# Results for point defects in crystals that contain carbon: change in volume per atom and density of states near the Fermi level

For 10 point defects in crystals that contain carbon I calculated the change in volume per atom and density of states near the Fermi level with r2SCAN, using VASP, and the following table sets out the results.

| crystal | crystal structure | defect | change in volume (%) | DOS within 0.4 eV of the Fermi level (states/eV per atom) |
|---|---|---|---|---|
| Zr3W3C5 | Cm | 16.7% Hf | −0.479 | 0.356 |
| Ta2NbC3 | P-6m2 | B-doped, cell of 36 atoms | 0.510 | 0.398 |
| Hf2Ti2CN3 | P4/mmm | S-doped, cell of 32 atoms | 3.026 | 0.379 |
| TaNbC2 | P-3m1 | 25% O | −0.703 | 0.490 |
| Si5C | I-4m2 | N-doped, cell of 30 atoms | −0.168 | 0.098 |
| AlMo3C2N2 | P-3m1 | 25% O | 2.146 | 0.247 |
| Ti2GaC | P6_3/mmc | 25% Pb | 3.544 | 0.366 |
| MoSiC2 | P3m1 | 25% Ga | 2.605 | 0.416 |
| NbSiC2 | P3m1 | N-doped, cell of 36 atoms | −0.507 | 0.162 |
| Ta3Nb3C2N | P3 | 25% S | 4.114 | 0.352 |

At one end of the range in density of states near the Fermi level stands TaNbC2 with 25% O with 0.490 states/eV per atom, at the other N-doped Si5C with 0.098 states/eV per atom. In this set, the density of states near the Fermi level and the change in volume per atom appear to vary independently of each other. Splitting the table into the 3 crystals that contain silicon and the rest, I find mean values of density of states near the Fermi level of 0.225 states/eV per atom and 0.370 states/eV per atom.